Below are 9 crystals of three elements with their volume per atom, density and minimum direct gap. All values were calculated with PBE in VASP.

| crystal | volume per atom (Å³) | density (g/cm³) | minimum direct gap (eV) |
|---|---|---|---|
| MgSnO2 (Ama2) | 15.8 | 4.6 | 1.5 |
| CuAgS (Pnma) | 18.6 | 6.1 | 0.6 |
| MgZn5S6 (P3m1) | 20.7 | 3.6 | 2.1 |
| ScPdSb (half-Heusler) | 21.6 | 7.0 | 1.1 |
| Zn4TeS3 (Cm) | 22.4 | 4.5 | 0.8 |
| Zn3Se2S (I-4m2) | 22.4 | 4.8 | 1.4 |
| AlGa3Se6 (Cm) | 25.3 | 4.7 | 0.7 |
| Cd3TeSe2 (Imm2) | 31.8 | 5.4 | 0.4 |
| Ba4Br6O (P6_3mc) | 35.1 | 4.5 | 4.2 |

As far as this table goes, knowing the volume per atom of a crystal tells you little about its density. For reference, the density is simply the average atomic mass over the volume per atom. If you take the mass in u and the volume in Å³, a factor of 1.6605 converts the result to g/cm³. Of all the crystals here, Ba4Br6O has the largest volume per atom (35.1 Å³) and MgSnO2 the smallest (15.8 Å³). Bear in mind that PBE tends to overestimate volumes slightly, so the densities it gives are a touch low.